### Computed density of states near the Fermi level, mean nearest-neighbour distance and density of crystals that contain silicon

The following table gives calculated density of states near the Fermi level, mean nearest-neighbour distance and density for 8 crystals that contain silicon. The calculations used vdW-DF-cx as implemented in Quantum ESPRESSO 7.5.

| crystal | structure | DOS within 0.2 eV of the Fermi level (states/eV per atom) | mean nearest-neighbour distance (Å) | density (g/cm³) |
|---|---|---|---|---|
| YSi2 | P6/mmm | 0.61 | 2.599 | 4.3 |
| Ta2SiGe | Pmmm | 0.43 | 2.608 | 12.0 |
| YPd2Si2 | I4/mmm | 0.49 | 2.528 | 7.1 |
| YNi2Si2 | I4/mmm | 0.61 | 2.433 | 6.0 |
| CaAu2Si2 | I4/mmm | 0.28 | 2.595 | 8.7 |
| YFe2Si2 | I4/mmm | 0.88 | 2.407 | 5.9 |
| Hf2SiGe | Pmmm | 0.43 | 2.711 | 10.6 |
| CaNi2Si2 | I4/mmm | 0.58 | 2.443 | 4.7 |

- Crystals with a larger mean nearest-neighbour distance generally have a lower density of states near the Fermi level.
- One departure from the trend concerns YSi2 and YPd2Si2. The mean nearest-neighbour distance is 2.599 Å for YSi2 and 2.528 Å for YPd2Si2, while the density of states near the Fermi level is 0.61 states/eV per atom and 0.49 states/eV per atom respectively, so the density of states near the Fermi level of YSi2 is higher.
- Although their mean nearest-neighbour distance is almost equal (2.599 Å for YSi2, 2.595 Å for CaAu2Si2), the two crystals differ markedly in density of states near the Fermi level, with 0.61 states/eV per atom and 0.28 states/eV per atom.